Volume per atom and effective electron mass of crystals of space group P4/mmm that contain bromine

Listed here are the volume per atom and effective electron mass of 15 crystals of space group P4/mmm that contain bromine. All values were obtained from PBE calculations run in VASP.

| crystal | volume per atom (Å³) | electron mass (mₑ) |
|---|---|---|
| CsPbI2Br | 49.455 | 0.185 |
| RbPbI2Br | 48.930 | 0.183 |
| CsPbIBr2 | 46.426 | 0.188 |
| Cs4RbI3Br2 | 46.348 | 0.306 |
| CsSnIBrCl | 42.393 | 0.113 |
| CsCaIBr2 | 41.720 | 0.324 |
| Cs2CdPbBr5Cl | 38.442 | 0.321 |
| NaSnBr2Cl | 37.743 | 0.113 |
| K2IBr | 37.032 | 0.326 |
| K2PtBr4 | 36.001 | 0.750 |
| NaSnBr2F | 31.990 | 0.508 |
| Cs4RbBr2F3 | 30.982 | 0.451 |
| K6IBrO2 | 30.300 | 0.331 |
| KLiBr2 | 27.446 | 0.419 |
| Na2BrF | 21.497 | 0.422 |

The largest volume per atom in the table is found for CsPbI2Br (49.455 Å³), and the smallest volume per atom for Na2BrF (21.497 Å³). Where a crystal has a larger volume per atom than another, its effective electron mass is in most cases smaller. A counterexample is given by Cs4RbI3Br2 and NaSnBr2Cl. Although Cs4RbI3Br2 has the larger volume per atom (46.348 Å³ against 37.743 Å³), a larger effective electron mass is obtained for it (0.306 mₑ against 0.113 mₑ). The mean volume per atom is 28.156 Å³ for the 3 crystals that contain fluorine and 40.186 Å³ for all others in the table.